The table lists the elastic constant C12 and maximum zone-centre phonon frequency without LO shift of 10 crystals of three elements, all calculated with PBEsol in Quantum ESPRESSO 7.5.

```
crystal               C12 (GPa)  max. phonon at Γ, no LO shift (cm⁻¹)
VOsSb (half-Heusler)     154.34                                212.78
PtWGe2 (Heusler)         130.39                                194.45
ScInN2 (I-42d)           122.86                                609.04
KNbO2 (P6_3/mmc)         106.62                                664.10
ZrGeC2 (P3m1)             89.29                                668.18
In3BSb4 (P-43m)           41.06                                447.67
CaCd2Sb2 (P-3m1)          34.54                                164.73
KGaSe2 (I-42d)            23.88                                254.58
BaNaP (P-62m)             20.65                                207.76
LiYTe2 (R-3m)             20.62                                227.58
```

The elastic constant C12 gives no clear indication of the maximum zone-centre phonon frequency without LO shift here. At 668.18 cm⁻¹, the maximum zone-centre phonon frequency without LO shift of ZrGeC2 is the highest in the set. That of CaCd2Sb2, 164.73 cm⁻¹, is the lowest.